This table reports the density of states at the Fermi level, Poisson's ratio, longitudinal speed of sound and transverse speed of sound of 12 crystals that contain hafnium, calculated with PBEsol using VASP.

```
crystal,structure,DOS at the Fermi level (states/eV per atom),Poisson's ratio,longitudinal speed of sound (km/s),transverse speed of sound (km/s)
HfTa,Cmmm,1.7,0.39,3.6,1.543
HfN,wurtzite,0.7,0.40,4.8,1.941
HfW2,cubic Laves,0.4,0.32,4.7,2.415
HfMo2,cubic Laves,0.5,0.35,5.1,2.437
HfNi2,cubic Laves,0.6,0.30,5.1,2.705
HfIr2,cubic Laves,0.9,0.29,5.0,2.718
HfN,zinc blende,0.3,0.31,5.4,2.816
HfTiN,Pmn2_1,0.5,0.28,6.0,3.307
HfN,WC type,0.8,0.26,5.8,3.315
HfSi2,Fddd,0.3,0.20,6.0,3.659
HfTaC2,R-3m,0.3,0.20,6.6,4.002
ZrHfC2,P4/mmm,0.1,0.21,7.0,4.287
```

Crystals with a higher density of states at the Fermi level tend to have a lower longitudinal speed of sound. This does not hold for HfN (WC type) compared with HfW2. With a higher density of states at the Fermi level, 0.8 states/eV per atom versus 0.4 states/eV per atom, HfN (WC type) nonetheless has a higher longitudinal speed of sound, 5.8 km/s versus 4.7 km/s. With 1.7 states/eV per atom, HfTa shows the highest density of states at the Fermi level in the table, while the lowest density of states at the Fermi level, 0.1 states/eV per atom, belongs to ZrHfC2.